Calculated density and formation energy of crystals of three elements

Below are calculated density and formation energy for 6 crystals of three elements. The values come from r2SCAN calculations run in GPAW 26.7.0. The mean atomic mass follows directly from the composition and is not a calculated quantity.

| crystal | density (g/cm³) | formation energy (eV/atom) | mean atomic mass (u) |
|---|---|---|---|
| Al6CuRu2 (C2/m) | 5.7 | -0.522 | 47.51 |
| Rb4TiSe4 (P-43m) | 3.6 | -1.406 | 78.40 |
| NbMo2B6 (R-3m) | 7.2 | -0.449 | 38.85 |
| Ta3Nb4W (Pmmm) | 12.8 | -0.001 | 137.29 |
| SrBi2Se6 (P-31m) | 5.7 | -0.479 | 108.82 |
| MgVF5 (C2/c) | 3.3 | -3.455 | 24.32 |

A higher formation energy mostly goes with a higher density. The highest density belongs to Ta3Nb4W and the lowest density to MgVF5.